## Crystals of two elements: volume per atom, density and formation energy

Below are the volume per atom, density and formation energy of 11 crystals of two elements. The calculations used SevenNet-l3i5 as implemented in SevenNet.

<table>
<tr><th>crystal</th><th>structure</th><th>volume per atom (Å³)</th><th>density (g/cm³)</th><th>formation energy (eV/atom)</th></tr>
<tr><td>LaSn3</td><td>Cu3Au type</td><td>27.87</td><td>7.4</td><td>-0.580</td></tr>
<tr><td>Th3Ge2</td><td>P4/mbm</td><td>26.82</td><td>10.4</td><td>-0.703</td></tr>
<tr><td>Zr3O</td><td>P6_322</td><td>18.20</td><td>6.6</td><td>-1.370</td></tr>
<tr><td>NaF</td><td>rock salt</td><td>12.96</td><td>2.7</td><td>-2.760</td></tr>
<tr><td>PtW</td><td>Pmma</td><td>15.55</td><td>20.2</td><td>-0.267</td></tr>
<tr><td>HfSi2</td><td>Fddd</td><td>16.08</td><td>8.1</td><td>-0.535</td></tr>
<tr><td>Si5Ge3</td><td>Pm</td><td>21.52</td><td>3.5</td><td>0.010</td></tr>
<tr><td>HfO2</td><td>Pbca</td><td>11.69</td><td>10.0</td><td>-3.548</td></tr>
<tr><td>WMo</td><td>Cmmm</td><td>16.08</td><td>14.4</td><td>-0.043</td></tr>
<tr><td>CoPt2</td><td>I4/mmm</td><td>13.90</td><td>17.9</td><td>-0.116</td></tr>
<tr><td>AlFe</td><td>CsCl type</td><td>11.83</td><td>5.8</td><td>-0.374</td></tr>
</table>

Of all entries, LaSn3 has the largest volume per atom (27.87 Å³) and HfO2 the smallest volume per atom (11.69 Å³). The formation energy does not follow the volume per atom in any clear way here.